**Volume per atom, product of resistivity and mean free path and Drude plasma energy across crystals of space group Immm**

For 6 crystals of space group Immm, we calculated the volume per atom, product of resistivity and mean free path and Drude plasma energy. The calculations used PBEsol and were carried out in Quantum ESPRESSO 7.5.

| crystal | volume per atom (Å³) | resistivity × mean free path (×10⁻¹⁶ Ω m²) | Drude plasma energy (eV) |
|---|---|---|---|
| VCrB4 | 7.50 | 10.124 | 4.5 |
| Nb2VC3 | 10.32 | 7.608 | 6.3 |
| Cu2Pt | 12.65 | 8.883 | 6.3 |
| TiNbB4 | 8.75 | 8.918 | 6.6 |
| Au2Pt | 16.23 | 9.532 | 6.8 |
| PtRu2 | 13.85 | 6.294 | 7.0 |

- At the top of the volume per atom scale sits Au2Pt, with 16.23 Å³. At the bottom sits VCrB4, with 7.50 Å³.
- Look down the table, and a pattern appears. A larger volume per atom generally goes with a higher Drude plasma energy.
- The tendency does not hold for Cu2Pt and TiNbB4. Of the two, Cu2Pt has the larger volume per atom, at 12.65 Å³ compared with 8.75 Å³. But its Drude plasma energy of 6.3 eV is lower than the 6.6 eV of TiNbB4.
- The mean volume per atom comes to 14.24 Å³ for the 3 crystals that contain platinum. It comes to 8.86 Å³ for all the others.